Calculation results for crystals that contain nitrogen, density, transverse speed of sound and longitudinal speed of sound

This table holds calculated density, transverse speed of sound and longitudinal speed of sound for 11 crystals that contain nitrogen. The method was PET-OMAD-S, run in UPET. Whether all of these crystals can be made is not shown by such calculations. Some have never been more than hypothetical.

```
crystal    structure  density (g/cm³)  transverse speed of sound (km/s)  longitudinal speed of sound (km/s)
Ga5AsP2N2        R3m             5.06                               3.1                                 5.6
ZnSiN2          R-3m             5.93                               4.5                                 8.4
Sc5AlN6           Cm             3.69                               4.5                                 8.5
ZrHf6InN8      Fm-3m            12.44                               3.4                                 6.0
Sc3GaInN5       Imm2             5.81                               4.3                                 7.7
ScN        NiAs type             4.25                               5.6                                 9.3
Ta3NbN4           C2            13.47                               3.8                                 6.5
ZrTi2WN2        Amm2             8.61                               3.8                                 6.7
HfTiCN            Cm             9.74                               4.2                                 7.0
Ga7BN8            Pm             6.01                               4.4                                 7.6
Al3PN2          P3m1             2.92                               4.9                                 8.8
```

The density is highest for Ta3NbN4 and lowest for Al3PN2. The values are 13.47 g/cm³ and 2.92 g/cm³. The density tends to fall as the longitudinal speed of sound rises. It is mostly lower where the longitudinal speed of sound is higher. Check HfTiCN and Ga5AsP2N2 for yourself. HfTiCN has the higher longitudinal speed of sound (7.0 km/s, against 5.6 km/s for Ga5AsP2N2), yet its density (9.74 g/cm³) is higher than that of Ga5AsP2N2 (5.06 g/cm³). Of the crystals listed, 3 contain scandium. Their density averages 4.58 g/cm³, against 8.02 g/cm³ for the others.